The table lists volume per atom, net spin moment per atom and formation energy for 15 crystals that contain oxygen, calculated with PBE+U in VASP 6.6.1.

```
crystal       structure  volume per atom (Å³)  net moment per atom (μB)  formation energy (eV/atom)
LiFe2BiO4        P4/nmm                  14.0                     0.000                      −1.654
VAu3O4             C2/c                  18.9                     0.000                      −1.047
KNa2Co2O4          Fdd2                  14.2                     0.111                      −1.494
Li4MnCr3O8          P-1                   9.2                     0.063                      −2.341
Ba4V2O7          P2_1/c                  17.3                     0.000                      −2.821
K3VGe2O7       P6_3/mmc                  15.8                     0.154                      −2.172
Sr2FeSb2O6       I4/mmm                  15.1                     0.000                      −2.025
Rb2VO3F            Pnma                  21.2                     0.000                      −2.548
La3MnGa5O14        P321                  13.3                     0.130                      −2.788
Ba3Sr2Mn5O15      P-3m1                  12.7                     0.120                      −2.459
NbMn3Cu2O8       P6_3mc                  11.5                     0.857                      −1.929
Ni3As4O14           P-1                  12.6                     0.286                      −1.426
FeNi2O4          spinel                  10.4                     0.286                      −1.326
CsZrFeO4           Imm2                  22.2                     0.000                      −2.629
LiLuCr2O6        Pmn2_1                  10.1                     0.400                      −2.571
```

On the whole, net spin moment per atom runs against volume per atom: the larger the volume per atom, the smaller the net spin moment per atom, with exceptions. One exception: the volume per atom of K3VGe2O7 is larger than that of Li4MnCr3O8, 15.8 Å³ against 9.2 Å³, yet its net spin moment per atom, 0.154 μB, is larger than 0.063 μB.